Here we look at 13 crystals of the CdI2 type. Their elastic constant C13, Young's modulus and lattice parameter a were calculated with r2SCAN, using the unnamed code, and are collected in the table.

```json
[
  {"crystal": "NbRe2", "C13 (GPa)": 222, "Young's modulus (GPa)": 367.47, "a (Å)": 4.45},
  {"crystal": "Nb2C", "C13 (GPa)": 124, "Young's modulus (GPa)": 271.49, "a (Å)": 3.13},
  {"crystal": "NbMo2", "C13 (GPa)": 192, "Young's modulus (GPa)": 257.48, "a (Å)": 4.50},
  {"crystal": "TiW2", "C13 (GPa)": 181, "Young's modulus (GPa)": 234.39, "a (Å)": 4.46},
  {"crystal": "TiMo2", "C13 (GPa)": 170, "Young's modulus (GPa)": 189.29, "a (Å)": 4.41},
  {"crystal": "Hf2C", "C13 (GPa)": 56, "Young's modulus (GPa)": 172.53, "a (Å)": 3.28},
  {"crystal": "Ta2Nb", "C13 (GPa)": 151, "Young's modulus (GPa)": 160.67, "a (Å)": 4.67},
  {"crystal": "Nb2Si", "C13 (GPa)": 127, "Young's modulus (GPa)": 124.40, "a (Å)": 3.40},
  {"crystal": "SrSi2", "C13 (GPa)": 31, "Young's modulus (GPa)": 95.75, "a (Å)": 3.97},
  {"crystal": "Ag2F", "C13 (GPa)": 85, "Young's modulus (GPa)": 60.11, "a (Å)": 2.99},
  {"crystal": "Ga2Au", "C13 (GPa)": 82, "Young's modulus (GPa)": 54.85, "a (Å)": 3.27},
  {"crystal": "Li2F", "C13 (GPa)": -2, "Young's modulus (GPa)": 42.81, "a (Å)": 2.85},
  {"crystal": "In2Au", "C13 (GPa)": 55, "Young's modulus (GPa)": 29.24, "a (Å)": 3.61}
]
```

As a rule, the lattice parameter a and the elastic constant C13 rise together here, although the rule need not hold for every pair. A case that runs against it is SrSi2, whose lattice parameter a of 3.97 Å exceeds the 3.13 Å of Nb2C, while its elastic constant C13 of 31 GPa is lower than the value for Nb2C, 124 GPa. In this set, no crystal has a lattice parameter a above that of Ta2Nb (4.67 Å), and none has one below that of Li2F (2.85 Å).